The following table gives calculated values for the band gaps of 15 crystals that contain oxygen. The calculations were carried out in VASP with G0W0@PBE. The crystal structures used here had previously been relaxed with PBEsol. The column of mean atomic masses requires no calculation of this kind, since it is determined by the formula alone.

```
crystal,band gap (eV),mean atomic mass (u)
Ba2MgSO6 (Fm-3m),3.5,42.7
HfTi3O8 (P-4m2),3.8,37.5
Al2O3 (Cmc2_1),7.1,20.4
CaSO4 (I4_1/a),9.2,22.7
BaSrZnWO6 (F-43m),4.4,57.0
TiO2 (Pa-3),2.6,26.6
ZrTiO4 (P2_12_12),4.4,33.8
HfSi2GeO8 (Pm),4.0,36.3
Ba2LiReO6 (Fm-3m),3.4,56.4
YNbSi2O8 (I-4),4.5,30.5
KCaCO3F (P-6m2),7.0,22.6
LaYSc2O6 (P3m1),5.3,41.4
GaAgO2 (P6_3/mmc),1.9,52.4
TaO2F (P4/mmm),2.9,58.0
GaInBi2O6 (P-6m2),2.1,69.8
```

Among these crystals, the band gap is largest for CaSO4 and smallest for GaAgO2, with values of 9.2 eV and 1.9 eV respectively. There is a general tendency for the mean atomic mass to be lower where the band gap is larger. The tendency does not hold for every pair. Compare BaSrZnWO6 and TiO2: BaSrZnWO6 has the larger band gap (4.4 eV against 2.6 eV), while its mean atomic mass is higher (57.0 u against 26.6 u).